Listed: 11 crystals that contain bismuth, with their density, formation energy and volume per atom from r2SCAN calculations in the unnamed plane-wave code. The column of mean atomic mass is derived from the formula alone.

```
crystal            density (g/cm³)  formation energy (eV/atom)  mean atomic mass (u)  volume per atom (Å³)
Rb3Ag3Bi2 (P-6m2)             5.77                       0.063                 124.7                  35.9
GeBiSbTe4 (P2)                6.38                      -0.053                 130.5                  34.0
Ni2SnBi (P-3m1)              10.25                      -0.088                 111.3                  18.0
Ga2BiSb (R3m)                 6.42                      -0.121                 117.5                  30.4
BiAsSe (Pnma)                 7.30                      -0.179                 121.0                  27.5
AlGaBiAs (P3m1)               5.79                      -0.203                  95.2                  27.3
AuBiO2 (P4mm)                11.55                      -0.352                 109.5                  15.7
Li4MgBi3 (I4/mmm)             6.15                      -0.359                  84.9                  22.9
BaBiO3 (C2/m)                 7.90                      -1.994                  78.9                  16.6
K2TaBiO6 (P4/mmm)             6.91                      -2.054                  56.4                  13.6
Gd2BiO2 (I4/mmm)              8.85                      -2.859                 111.1                  20.8
```

Rb3Ag3Bi2 has the highest formation energy in the table, 0.063 eV/atom, and Gd2BiO2 the lowest, -2.859 eV/atom. The mean atomic mass tends to be higher where the formation energy is higher. Li4MgBi3 and Gd2BiO2 go against this. Li4MgBi3 has the higher formation energy (-0.359 eV/atom against -2.859 eV/atom), yet its mean atomic mass is lower: 84.9 u against 111.1 u. Ni2SnBi and BiAsSe also depart from the tendency: the formation energy of Ni2SnBi, -0.088 eV/atom, is higher than that of BiAsSe, -0.179 eV/atom, but the mean atomic mass of Ni2SnBi, 111.3 u, is lower than that of BiAsSe, 121.0 u. The 4 crystals that contain oxygen have a mean formation energy of -1.815 eV/atom, the others one of -0.134 eV/atom.